A comparison of maximum gap near the Fermi level, change in volume per atom and distance to the site's neighbours across silver-doped crystals that contain nitrogen

This table summarises the maximum gap near the Fermi level, change in volume per atom and distance to the site's neighbours of 6 silver-doped crystals that contain nitrogen. The values are not measured but were calculated with PBEsol in VASP.

| crystal | crystal structure | defect | max. gap near the Fermi level (eV) | change in volume (%) | mean distance to neighbours (Å) |
|---|---|---|---|---|---|
| Mg2SiSnN4 | I-4 | Ag-doped, cell of 32 atoms | 1.0 | 0.9 | 2.2214 |
| LiSiNO | Pca2_1 | Ag-doped, cell of 32 atoms | 3.5 | 3.2 | 2.2399 |
| MnN2O6 | Pa-3 | Ag-doped, cell of 36 atoms | 1.1 | 1.4 | 2.4140 |
| MgSiN2 | Pna2_1 | Ag-doped, cell of 32 atoms | 3.1 | 1.1 | 2.2340 |
| Mg3MoN4 | Pmn2_1 | Ag-doped, cell of 32 atoms | 2.3 | 1.0 | 2.2314 |
| Ga2CdGeN4 | I-4 | Ag-doped, +1.5% biaxial strain in the (001) plane, cell of 32 atoms | 0.5 | 0.0 | 2.2189 |

Crystals with a larger change in volume per atom tend, on the whole, to have a larger distance to the site's neighbours as well. Ag-doped LiSiNO departs from this tendency. Its change in volume per atom is larger than that of Ag-doped MnN2O6 (3.2 % against 1.4 %), yet its distance to the site's neighbours is smaller (2.2399 Å against 2.4140 Å). The distance to the site's neighbours ranges from 2.2189 Å for Ag-doped Ga2CdGeN4 to 2.4140 Å for Ag-doped MnN2O6.